## Crystals of two elements and their calculated density and Fermi velocity

Using VASP at the LDA level, the density and Fermi velocity were computed for 10 crystals of two elements, and the table below reports them.

| crystal | density (g/cm³) | mean Fermi velocity (×10⁵ m/s) |
|---|---|---|
| FePt (CsCl type) | 15.684 | 2.9 |
| CuO (P4_2/mmc) | 6.387 | 3.0 |
| Co2Ni (CdI2 type) | 9.737 | 3.2 |
| MnFe3 (P-6m2) | 9.541 | 3.3 |
| NbAs (WC type) | 8.181 | 3.4 |
| AuIr (CsCl type) | 21.082 | 3.8 |
| VIr3 (Cu3Au type) | 19.234 | 4.7 |
| NbCu (WC type) | 8.992 | 5.2 |
| MoC (WC type) | 8.938 | 5.8 |
| ZnPd (CsCl type) | 10.690 | 6.6 |

Looking at the density column, AuIr stands at the top with 21.082 g/cm³, whereas CuO, at 6.387 g/cm³, has the lowest density of the table. Sorting the table by density does not bring the Fermi velocity into any recognisable order.